Listed are 7 crystals of two elements together with their net spin moment per atom, degree of spin polarisation near the Fermi level and density of states near the Fermi level. The values were calculated in Elk 10.4.9 with PBEsol. No calculation enters the mean atomic mass, which is determined by the formula of each crystal.

```
crystal              mean atomic mass (u)  net moment per atom (μB)  degree of spin polarisation (%)  DOS within 0.2 eV of the Fermi level (states/eV per atom)
CrSb (NiAs type)                       87                      1.30                            22.66                                                        0.6
MnGa (P4/mmm)                          62                      1.20                            25.23                                                        0.5
TiZn2 (cubic Laves)                    60                      0.34                            28.43                                                        0.8
GdAl2 (cubic Laves)                    70                      2.46                            29.12                                                        0.6
NiAg (P4/mmm)                          83                      0.16                            60.20                                                        1.4
GaFe (CsCl type)                       63                      0.34                            72.84                                                        1.2
FeO (zinc blende)                      36                      2.00                            91.95                                                        0.9
```

Crystals with a higher degree of spin polarisation near the Fermi level tend, on the whole, to have a higher density of states near the Fermi level as well. The tendency does not hold for FeO and NiAg. With a degree of spin polarisation near the Fermi level of 91.95 %, FeO exceeds NiAg (60.20 %) in this respect, but its density of states near the Fermi level of 0.9 states/eV per atom is lower than that of NiAg, which is 1.4 states/eV per atom. Of all entries, the density of states near the Fermi level is highest for NiAg and lowest for MnGa, the values being 1.4 states/eV per atom and 0.5 states/eV per atom respectively.